14 films with (110) faces listed. Their surface energy and mean nearest-neighbour distance were calculated with PET-OMAD-S, run in UPET.

| crystal | crystal structure | film | surface energy (J/m²) | mean nearest-neighbour distance (Å) |
|---|---|---|---|---|
| In2Ge(110) | antifluorite | 4.8 Å | 0.49 | 2.939 |
| NbP(110) | I4_1md | 7.1 Å | 2.39 | 2.454 |
| InAs(110) | zinc blende | 8.7 Å | 0.52 | 2.623 |
| Cu2SiS3(110) | Cmc2_1 | 5.4 Å | 0.38 | 2.144 |
| GePb(110) | zinc blende | 4.6 Å | 0.52 | 2.728 |
| BAs(110) | zinc blende | 5.1 Å | 1.61 | 2.029 |
| ZnS(110) | zinc blende | 11.6 Å | 0.51 | 2.280 |
| CuAu(110) | P4/mmm | 12.3 Å | 1.42 | 2.651 |
| ZnF2(110) | rutile | 6.8 Å | 0.43 | 1.966 |
| RbNaTiF6(110) | F-43m | 12.0 Å | 0.29 | 2.019 |
| CdF2(110) | fluorite | 3.9 Å | 0.50 | 2.221 |
| ZrSi(110) | Cmcm | 7.0 Å | 2.38 | 2.558 |
| SiO2(110) | C222_1 | 4.4 Å | 0.55 | 1.633 |
| HfTaC2(110) | P4/mmm | 11.3 Å | 1.74 | 2.201 |

No clear link between surface energy and mean nearest-neighbour distance in this table. The 3 crystals that contain fluorine average 0.41 J/m² in surface energy. The others average 1.14 J/m². NbP(110) has the highest surface energy in the table, 2.39 J/m². RbNaTiF6(110) has the lowest, 0.29 J/m².